## Table of change in volume per atom and distance to the site's neighbours for point defects in crystals that contain phosphorus

For 8 point defects in crystals that contain phosphorus, the change in volume per atom and distance to the site's neighbours were calculated with PBEsol, using GPAW, and are collected in the table.

```
crystal,crystal structure,defect,change in volume (%),mean distance to neighbours (Å)
In2AsP,P-4m2,12.5% Sn,1.3,2.718
InBP2,R3m,"S-doped, cell of 28 atoms",-1.2,1.899
BeGeAsP,R3m,25% S,-1.0,2.227
InP,wurtzite,25% Ge,2.7,2.659
Al5AsP4,I-4m2,"S-doped, cell of 30 atoms",-0.6,2.430
SiP2,Pa-3,"B-doped, cell of 24 atoms",-1.8,2.084
Au2P3,C2/m,16.7% Te,9.1,2.756
GaP,zinc blende,6.25% Ge,0.7,2.409
```

In general, the change in volume per atom is larger where the distance to the site's neighbours is larger. An exception is seen for In2AsP with 12.5% Sn and InP with 25% Ge: In2AsP with 12.5% Sn has the larger distance to the site's neighbours of the two (2.718 Å against 2.659 Å), yet its change in volume per atom is smaller (1.3 % against 2.7 %). Au2P3 with 16.7% Te shows the largest distance to the site's neighbours of the table and S-doped InBP2 the smallest.